For 7 crystals of three elements, I computed the minimum direct gaps with GPAW at the GLLB-SC level, and the results are collected in the following table. I took the structures from an earlier relaxation with PBE. Unlike the other columns, the mean atomic mass was not calculated but derived from the formula of each crystal.

```json
[
  {"crystal": "Cd4Te3Se", "structure": "P3m1", "minimum direct gap (eV)": 0.90, "mean atomic mass (u)": 114},
  {"crystal": "ZrHfSe4", "structure": "P2_1/m", "minimum direct gap (eV)": 1.48, "mean atomic mass (u)": 98},
  {"crystal": "Zn2TeSe", "structure": "P-4m2", "minimum direct gap (eV)": 1.58, "mean atomic mass (u)": 84},
  {"crystal": "Cd4SeS3", "structure": "Cm", "minimum direct gap (eV)": 1.97, "mean atomic mass (u)": 78},
  {"crystal": "Mg2PBr", "structure": "R3m", "minimum direct gap (eV)": 2.08, "mean atomic mass (u)": 40},
  {"crystal": "ZrSiC2", "structure": "P3m1", "minimum direct gap (eV)": 1.78, "mean atomic mass (u)": 36},
  {"crystal": "Mg2ZnO3", "structure": "Immm", "minimum direct gap (eV)": 5.51, "mean atomic mass (u)": 27}
]
```

Crystals with a larger minimum direct gap mostly have a lower mean atomic mass. Compared with ZrSiC2, Cd4SeS3 has a larger minimum direct gap, 1.97 eV against 1.78 eV. Its mean atomic mass, however, is higher: 78 u for Cd4SeS3 and 36 u for ZrSiC2. The 4 crystals that contain selenium have a mean minimum direct gap of 1.48 eV, and the others one of 3.12 eV. At 5.51 eV, the minimum direct gap of Mg2ZnO3 is the largest in the set. The smallest minimum direct gap belongs to Cd4Te3Se, with 0.90 eV.